# Computed mean nearest-neighbour distance, lattice parameter b, band gap and lattice parameter c of selected crystals of space group P1 that contain oxygen

For 6 crystals of space group P1 that contain oxygen, the table reports the mean nearest-neighbour distance, lattice parameter b, band gap and lattice parameter c, computed at the WC level in SIESTA.

```
crystal	mean nearest-neighbour distance (Å)	b (Å)	band gap (eV)	c (Å)
KNaGa2O4	2.1342	7.3582	2.884	7.37
MgHgSi2S5O	2.1759	5.8685	0.734	6.46
Li3AlGa2S3O3	2.0329	5.8230	2.286	5.87
ScInSiGeO7	1.7706	5.4604	3.167	5.43
Li3AlGa2SO5	1.9904	5.2197	2.938	5.29
Zr3HfO8	2.0667	5.0706	3.783	5.25
```

The ordering by the lattice parameter c and the ordering by the lattice parameter b coincide for every crystal in the table. Within the table, the lattice parameter c is largest for KNaGa2O4, at 7.37 Å, and smallest for Zr3HfO8, at 5.25 Å.

Measured band gaps are usually larger than those obtained with WC.